Mean nearest-neighbour distance and minimum direct gap in a set of crystals that contain silicon

The table below lists the mean nearest-neighbour distance and minimum direct gap of 13 crystals that contain silicon, all calculated with PBEsol in GPAW 26.7.0.

```
crystal      structure  mean nearest-neighbour distance (Å)  minimum direct gap (eV)
Si3Ge5Sn2         Imm2                                2.450                      0.3
SiGe               R3m                                2.388                      0.4
Si3Ge4Sn         I-42m                                2.431                      0.5
Si11Ge              Cm                                2.354                      0.5
Si4GeSn             Cm                                2.396                      0.6
BaHg2Si2Se7         Pc                                2.423                      1.0
Si3SnC4           Pmm2                                1.919                      1.2
SiGe5Sn3C9        P31m                                1.984                      1.8
HfSiGeN4            Pm                                1.828                      2.2
Hf3SiO8           C2/m                                1.918                      2.7
Mg2SiO4           Pnma                                1.769                      4.7
HfSiO4            Imm2                                1.709                      4.9
NaScSi2O6         C2/c                                1.752                      5.2
```

Of all the crystals in the table, NaScSi2O6 has the largest minimum direct gap (5.2 eV) and Si3Ge5Sn2 the smallest (0.3 eV). Crystals with a larger mean nearest-neighbour distance mostly have a smaller minimum direct gap.

One case that goes against this is BaHg2Si2Se7 compared with Si11Ge. With a mean nearest-neighbour distance of 2.423 Å against 2.354 Å, BaHg2Si2Se7 has the larger mean nearest-neighbour distance, but its minimum direct gap of 1.0 eV is larger than the 0.5 eV of Si11Ge. The 4 crystals that contain oxygen have a mean minimum direct gap of 4.4 eV, compared with 0.9 eV for the others.